**Computed volumes per atom for crystals that contain indium**

The volumes per atom of 16 crystals that contain indium were computed at the SOGGA level with VASP. The table below gives the results. The mean atomic mass column followed directly from each formula and was not calculated.

```
crystal         structure  mean atomic mass (u)  volume per atom (Å³)
Al3GaIn2N6           P3m1                    39                 12.15
InAs          zinc blende                    95                 27.95
ZnIn2SnSb4           Amm2                   113                 32.35
AlInSe2            P4/mmm                    75                 21.96
InSb          zinc blende                   118                 34.28
AlIn3Se4            Pm-3m                    86                 23.12
Al3InSe4            Pm-3m                    64                 20.75
CuInS2              I-42d                    61                 20.52
InCuSe2             I-42d                    84                 23.83
In2CuAgSe4            I-4                    90                 25.35
GaInSb2             P-4m2                   107                 31.18
TaInO4               P2/c                    60                 12.05
ZnIn2SnSb4           Pmm2                   113                 32.52
ZnIn2SnSb4          I-42m                   113                 32.46
In3AgSbAsSe2           Pm                   101                 28.98
InSe            rock salt                    97                 24.19
```

A higher mean atomic mass tended to go with a larger volume per atom. Against this, AlIn3Se4 had a higher mean atomic mass than InCuSe2 (86 u and 84 u), while its volume per atom was smaller (23.12 Å³ and 23.83 Å³). The mean volume per atom was 31.96 Å³ for the 6 crystals that contain antimony and 21.19 Å³ for all other entries. The volume per atom was largest for InSb, with 34.28 Å³, and smallest for TaInO4, with 12.05 Å³.